Each of the 9 crystals that contain bromine in the table was calculated with GLLB-SC in GPAW, and the columns give the resulting band gap and effective electron mass. The crystal structures were relaxed beforehand with a different method, r2SCAN.

```
crystal,structure,band gap (eV),electron mass (mₑ)
CsRbSiI5Br,Imm2,1.16,0.360
NaAuBr2,R-3m,2.18,0.302
RbIn2AgBr8,P-1,2.19,0.424
Rb2SnBr6,Fm-3m,2.81,0.408
RbPbBr3,cubic perovskite,2.92,0.248
CsCu2Br3,Cmcm,3.68,0.403
ZnH8Br2N4,C2/m,7.26,0.704
NaBr,Cmcm,7.58,0.394
CaBr2,rutile,8.01,0.374
```

Sorting by band gap gives no clear order in effective electron mass. The largest effective electron mass in the table belongs to ZnH8Br2N4 (0.704 mₑ), the smallest to RbPbBr3 (0.248 mₑ).